**Density, volume per atom and density of states near the Fermi level for crystals of space group P-3m1**

This page gathers density, volume per atom and density of states near the Fermi level for 9 crystals of space group P-3m1. None of these numbers are measured. They come from PBE calculations run in Quantum ESPRESSO 7.5.

| crystal | density (g/cm³) | volume per atom (Å³) | DOS within 0.2 eV of the Fermi level (states/eV per atom) |
|---|---|---|---|
| HfRu2N3 | 11.33 | 10.3 | 0.65 |
| ZrTiN2 | 6.16 | 11.3 | 0.43 |
| InCu | 7.68 | 19.3 | 0.37 |
| NaTi2O3 | 4.37 | 10.5 | 0.35 |
| WMoC2 | 11.95 | 10.6 | 0.34 |
| SrSi2Sn2 | 4.63 | 27.3 | 0.26 |
| Hf2TiC3 | 10.33 | 11.8 | 0.15 |
| SrAl2Si2 | 2.89 | 22.7 | 0.13 |
| SrAl2Ge2 | 4.05 | 23.5 | 0.12 |

The highest density of states near the Fermi level in the table belongs to HfRu2N3 (0.65 states/eV per atom). The lowest density of states near the Fermi level belongs to SrAl2Ge2 (0.12 states/eV per atom). On the whole, a higher density of states near the Fermi level goes with a smaller volume per atom in this table. Expect some exceptions. Compare ZrTiN2 with NaTi2O3: ZrTiN2 has a higher density of states near the Fermi level (0.43 states/eV per atom versus 0.35 states/eV per atom), and still its volume per atom of 11.3 Å³ is larger than the 10.5 Å³ of NaTi2O3. Crystals that contain strontium (3 of them) have a mean density of states near the Fermi level of 0.17 states/eV per atom, whereas the other crystals average 0.38 states/eV per atom.